### Minimum direct gap, electron affinity and ionisation energy of films that contain germanium

The following values of minimum direct gap, electron affinity and ionisation energy were obtained by calculation for 6 films that contain germanium. All calculations used rVV10 as implemented in VASP. Structural relaxation had been carried out earlier with PBE, not with the method of these calculations.

| crystal | crystal structure | film | minimum direct gap (eV) | electron affinity (eV) | ionisation energy (eV) |
|---|---|---|---|---|---|
| Si2GeN4(010) | P2_1/m | 7.5 Å | 0.891 | 5.1 | 6.0 |
| ZnGeN2(11-20) | R3m | 9.7 Å | 0.268 | 5.3 | 5.6 |
| Sc2GeTe2Se2(100) | Imm2 | 5.7 Å | 1.140 | 4.2 | 4.9 |
| Sc2GeTe3Se(010) | Imm2 | 8.8 Å | 0.740 | 4.2 | 4.7 |
| SiGe(010) | Pmm2 | 21.8 Å, H-capped | 0.873 | 3.8 | 4.6 |
| NaGeN(11-20) | P6_3mc | 9.3 Å | 0.903 | 2.4 | 3.3 |

The largest electron affinity in the table is that of ZnGeN2(11-20), at 5.3 eV, and the smallest is that of NaGeN(11-20), at 2.4 eV. As a tendency, the crystals whose electron affinity is larger also show a higher ionisation energy. One departure from this concerns ZnGeN2(11-20) and Si2GeN4(010). Although the electron affinity of ZnGeN2(11-20) is larger, at 5.3 eV against 5.1 eV, its ionisation energy is lower, at 5.6 eV against 6.0 eV.